# Crystals of space group Cm: band gap and mean nearest-neighbour distance

For 10 crystals of space group Cm, the band gap and mean nearest-neighbour distance were calculated with LDA in VASP and collected in the table below. The column of mean atomic masses was obtained from the formulas, not from the calculations.

| crystal | band gap (eV) | mean nearest-neighbour distance (Å) | mean atomic mass (u) |
|---|---|---|---|
| FeCoNi2 | 0.00 | 2.4128 | 58.0 |
| Ge2Sb2Te5 | 0.00 | 2.8471 | 114.1 |
| Zn7Te5SeS | 0.98 | 2.4774 | 86.2 |
| Be2TeSe | 1.91 | 2.2584 | 56.1 |
| AlIn5Sb5As | 0.00 | 2.6940 | 107.1 |
| GeSnTe2 | 0.21 | 2.8898 | 111.6 |
| Be6TeSe5 | 2.12 | 2.2174 | 48.0 |
| Mo2SeS3 | 0.69 | 2.4014 | 61.2 |
| ZrHf5C3N3 | 0.00 | 2.2421 | 88.5 |
| B4SbAs3 | 0.79 | 2.0698 | 48.7 |

The 4 crystals that contain selenium had a mean band gap of 1.43 eV, the others a mean of 0.17 eV. Crystals with a larger band gap tended to have a lower mean atomic mass. Not every crystal followed this tendency. GeSnTe2, with a band gap of 0.21 eV, had a larger band gap than FeCoNi2 (0.00 eV), yet its mean atomic mass of 111.6 u was higher than the 58.0 u of FeCoNi2.

The calculations did not settle whether each of these crystals can be made. Some of them exist only on paper.